Band gap, lattice parameter a, formation energy and effective electron mass for a set of crystals of space group P3_121 that contain oxygen

This table holds calculated values of the band gap, lattice parameter a, formation energy and effective electron mass for 10 crystals of space group P3_121 that contain oxygen. All calculations used r2SCAN and were run in VASP.

| crystal | band gap (eV) | a (Å) | formation energy (eV/atom) | electron mass (mₑ) |
|---|---|---|---|---|
| B2O3 | 7.37 | 4.35 | −2.573 | 1.60 |
| AlNO4 | 6.34 | 4.42 | −1.111 | 0.57 |
| GaPO4 | 5.36 | 4.91 | −2.352 | 0.50 |
| AlAsO4 | 4.92 | 5.04 | −2.213 | 0.50 |
| GaAsO4 | 3.99 | 5.00 | −1.666 | 0.42 |
| InPO4 | 3.83 | 4.94 | −2.202 | 0.49 |
| AlSbO4 | 3.43 | 5.19 | −2.109 | 0.49 |
| InAsO4 | 3.08 | 5.05 | −1.518 | 0.38 |
| InNO4 | 2.39 | 4.35 | −0.658 | 0.33 |
| InSbO4 | 2.32 | 5.24 | −1.396 | 0.34 |

As a rule, the effective electron mass tends to be smaller where the formation energy is higher. Compare AlNO4 and InPO4: AlNO4 has a higher formation energy, −1.111 eV/atom against −2.202 eV/atom, and still its effective electron mass of 0.57 mₑ is larger than the 0.49 mₑ of InPO4.